**Calculated density, maximum atomic spin moment and volume per atom for crystals that contain vanadium**

Listed are 7 crystals that contain vanadium with their density, maximum atomic spin moment and volume per atom, as calculated with LAK in VASP.

```
crystal	density (g/cm³)	max. spin moment of an atom (μB)	volume per atom (Å³)
TaVO4 (P2_1/c)	7.199	1.868	11.38
TaNb2VO8 (Cmmm)	6.316	2.304	11.96
TaVO4 (I-4m2)	6.572	1.885	12.46
VClF3 (cubic perovskite)	3.803	1.800	12.52
VNiSi (half-Heusler)	5.494	0.953	13.87
NbVWMoO10 (Pmm2)	4.897	0.946	14.13
VAu (P4/nmm)	12.579	0.924	16.36
```

In most cases, the volume per atom decreases as the maximum atomic spin moment increases. One exception is TaNb2VO8 compared with TaVO4 (P2_1/c): its maximum atomic spin moment is larger (2.304 μB against 1.868 μB), but its volume per atom is larger (11.96 Å³ against 11.38 Å³). The mean volume per atom is 11.93 Å³ for the 3 crystals that contain tantalum and 14.22 Å³ for the remainder.